**Computed refractive index at 589 nm with excitons and exciton binding energy across crystals that contain oxygen**

Calculations with VASP at the HSE06+BSE level have now been completed for 13 crystals that contain oxygen, and the table gives their refractive index at 589 nm with excitons and exciton binding energy. Before these calculations, all structures were relaxed with HSE06. Only the mean atomic mass does not come from the calculations, since it follows directly from the formula.

| crystal | refractive index at 589 nm, with excitons | binding energy of the lowest direct exciton (eV) | mean atomic mass (u) |
|---|---|---|---|
| ScInB2O6 (R-3) | 1.94 | 1.24 | 28 |
| SnO2 (P6_222) | 1.89 | 0.98 | 50 |
| CaSi2O5 (C2/c) | 1.76 | 0.76 | 22 |
| SiO2 (I4_1/amd) | 1.76 | 0.75 | 20 |
| SiO2 (P6_222) | 1.55 | 1.31 | 20 |
| YAgO2 (P6_3/mmc) | 2.32 | 0.54 | 57 |
| Ag2MoO4 (spinel) | 2.24 | 0.70 | 54 |
| ScVO4 (I4_1/amd) | 2.30 | 0.51 | 27 |
| TaNbO5 (Cm) | 2.14 | 0.72 | 51 |
| Ba2YTaO6 (C2/m) | 2.13 | 0.78 | 64 |
| CaTiO3 (I4/mcm) | 2.45 | 0.47 | 27 |
| Ba3Zr2TiO9 (P-3m1) | 2.34 | 0.55 | 52 |
| SiGeO4 (I-4) | 1.64 | 1.48 | 27 |

With some exceptions, the crystals whose exciton binding energy is larger show a lower refractive index at 589 nm with excitons. Against this trend, ScInB2O6 has a larger exciton binding energy than CaSi2O5 (1.24 eV and 0.76 eV), but its refractive index at 589 nm with excitons of 1.94 is higher than the 1.76 of CaSi2O5. Among these crystals, CaTiO3 has the highest refractive index at 589 nm with excitons (2.45) and SiO2 (P6_222) the lowest (1.55). Averaged over the 4 crystals that contain silicon, the refractive index at 589 nm with excitons is 1.68, compared with 2.19 for all others.